Set: 8 crystals that contain lutetium. Quantities: elastic constant C11 and effective electron mass. Source: PBE calculations in VASP.

```json
[
  {"crystal": "Lu2ZnS4", "structure": "spinel", "C11 (GPa)": 104, "electron mass (mₑ)": 0.220},
  {"crystal": "LaLuSO2", "structure": "P3m1", "C11 (GPa)": 105, "electron mass (mₑ)": 0.531},
  {"crystal": "Li2LuInO4", "structure": "I-4m2", "C11 (GPa)": 191, "electron mass (mₑ)": 0.371},
  {"crystal": "LuGaIn2O6", "structure": "P-6m2", "C11 (GPa)": 232, "electron mass (mₑ)": 0.208},
  {"crystal": "LuYV2O8", "structure": "I-4m2", "C11 (GPa)": 236, "electron mass (mₑ)": 1.191},
  {"crystal": "LuYO3", "structure": "P3m1", "C11 (GPa)": 251, "electron mass (mₑ)": 0.460},
  {"crystal": "LuYO3", "structure": "R3c", "C11 (GPa)": 270, "electron mass (mₑ)": 0.440},
  {"crystal": "LuAlGa2O6", "structure": "R3", "C11 (GPa)": 325, "electron mass (mₑ)": 0.304}
]
```

The elastic constant C11 is highest for LuAlGa2O6 and lowest for Lu2ZnS4. The two values are 325 GPa and 104 GPa. The effective electron mass and the elastic constant C11 show no clear relation in this table.